## Calculated effective electron mass and band gap: crystals that contain potassium

Calculated effective electron mass and band gap are given here for 9 crystals that contain potassium. The method is LDA, and the program is FLEUR. The structures used here come from an earlier relaxation with PBE. The mean atomic mass is not a calculated result. It follows from the formula.

| crystal | structure | electron mass (mₑ) | band gap (eV) | mean atomic mass (u) |
|---|---|---|---|---|
| KLaTeS | R3m | 0.69 | 1.638 | 84.4 |
| K2IBr | P4/mmm | 0.31 | 2.760 | 71.2 |
| KBiO2 | R-3m | 0.34 | 0.866 | 70.0 |
| KLuS2 | R-3m | 0.52 | 2.130 | 69.5 |
| KScTeS | R3m | 0.69 | 0.646 | 60.9 |
| CsKF2 | P4/mmm | 0.48 | 4.622 | 52.5 |
| K6IBrO2 | P4/mmm | 0.31 | 0.772 | 47.3 |
| KNaZn2F6 | Fm-3m | 0.44 | 3.272 | 30.7 |
| K2MgZnF6 | Fm-3m | 0.51 | 5.280 | 28.2 |

In this table the mean atomic mass and the effective electron mass show no clear relation.